The table lists the volume per atom and elastic constant C44 of 8 crystals that contain tungsten, calculated with SevenNet-0 in SevenNet 0.13.0.

| crystal | structure | volume per atom (Å³) | C44 (GPa) |
|---|---|---|---|
| Co6WMo | P4/mmm | 11.6 | 106.6 |
| Ta2W3C5 | P-6m2 | 11.1 | 103.2 |
| ZrWN2 | P3m1 | 11.0 | 73.7 |
| Hf3Ta2WN6 | P-6 | 11.9 | 65.0 |
| Zn3W | Cu3Au type | 14.5 | 44.8 |
| TaW2Mo | F-43m | 16.5 | 42.4 |
| W3Sb7 | Im-3m | 22.4 | 35.6 |
| TaNbW2 | Heusler | 17.1 | 23.3 |

W3Sb7 shows the largest volume per atom in the table (22.4 Å³). The smallest volume per atom belongs to ZrWN2 (11.0 Å³). Ranked by volume per atom, the crystals largely fall in the reverse order in elastic constant C44, but the match is not exact. The tendency does not hold for Co6WMo and ZrWN2. Although Co6WMo has a larger volume per atom (11.6 Å³ against 11.0 Å³), its elastic constant C44 is higher (106.6 GPa against 73.7 GPa).